Every value in the table below is a calculated one: PySCF 2.15.1 was used with PBEsol to obtain the ionisation energy, band gap and electron affinity of 21 single layers.

\begin{tabular}{lrrr}
\hline
crystal & ionisation energy (eV) & band gap (eV) & electron affinity (eV) \\
\hline
MnBiSbSe4 & 4.9 & 0.35 & 4.50 \\
HfSe2 & 5.6 & 0.46 & 5.09 \\
MnBiSbTe4 & 4.5 & 0.47 & 4.03 \\
SnBi2Te4 & 4.2 & 0.63 & 3.61 \\
SnBiSbTe4 & 5.0 & 0.65 & 4.36 \\
Hf4Se3S5 & 6.0 & 0.65 & 5.32 \\
GeBi2Te4 & 4.2 & 0.78 & 3.44 \\
As2Te3 & 4.4 & 0.80 & 3.57 \\
Bi2Se3 & 5.9 & 0.85 & 5.06 \\
Hf4SeS7 & 6.3 & 0.98 & 5.32 \\
NiCl2 & 6.5 & 1.11 & 5.38 \\
HfS2 & 6.5 & 1.18 & 5.31 \\
GeS & 4.5 & 1.20 & 3.34 \\
GeSn2S3 & 4.5 & 1.34 & 3.18 \\
WTeSe & 4.8 & 1.41 & 3.36 \\
WSe2 & 5.1 & 1.71 & 3.35 \\
Al3BN4 & 5.4 & 3.16 & 2.23 \\
Sb2O3 & 5.5 & 3.42 & 2.10 \\
AlBN2 & 5.4 & 3.86 & 1.51 \\
AlB3N4 & 5.7 & 4.46 & 1.25 \\
BN & 6.0 & 4.62 & 1.36 \\
\hline
\end{tabular}

Of all the crystals in the table, NiCl2 has the largest electron affinity, at 5.38 eV, and AlB3N4 the smallest electron affinity, at 1.25 eV. As a rule, though not without exceptions, the crystals whose band gap is larger have a smaller electron affinity.

NiCl2 and MnBiSbTe4 are an example that does not fit. Although the band gap of NiCl2 is larger (1.11 eV, versus 0.47 eV for MnBiSbTe4), its electron affinity is larger (5.38 eV, versus 4.03 eV). The 4 crystals that contain boron have a mean electron affinity of 1.59 eV, while the rest average 4.14 eV. HfS2 and GeS have nearly the same band gap, 1.18 eV and 1.20 eV, but clearly different values of electron affinity: 5.31 eV and 3.34 eV.